# Results for crystals of the Cu3Au type: lattice parameter a, Young's modulus and transverse speed of sound

We ran PET-OMat-S calculations in UPET for 8 crystals of the Cu3Au type, and the table gives their lattice parameter a, Young's modulus and transverse speed of sound.

```
crystal   a (Å)  Young's modulus (GPa)  transverse speed of sound (km/s)
CuRu3    3.7788                  243.2                              2.84
Cd3Mo    4.2400                  142.5                              2.42
ScGa3    4.1238                   90.3                              2.41
YGa3     4.2928                   82.0                              2.27
Al3Cu    3.9182                   74.3                              2.60
LaGa3    4.4783                   73.6                              2.10
Th3Na    5.0433                   57.0                              1.54
MgAu3    4.1431                   55.5                              1.17
```

There is a tendency for the Young's modulus to be higher in crystals whose transverse speed of sound is higher. An exception appears with Al3Cu (transverse speed of sound 2.60 km/s, Young's modulus 74.3 GPa) and ScGa3 (transverse speed of sound 2.41 km/s, Young's modulus 90.3 GPa): the crystal with the higher transverse speed of sound, Al3Cu, has the lower Young's modulus. For the Young's modulus, the two ends of the table are MgAu3 at 55.5 GPa and CuRu3 at 243.2 GPa. The Young's modulus drops steadily along ScGa3 90.3 GPa, YGa3 82.0 GPa, LaGa3 73.6 GPa, where a single element is replaced by the next one down its group.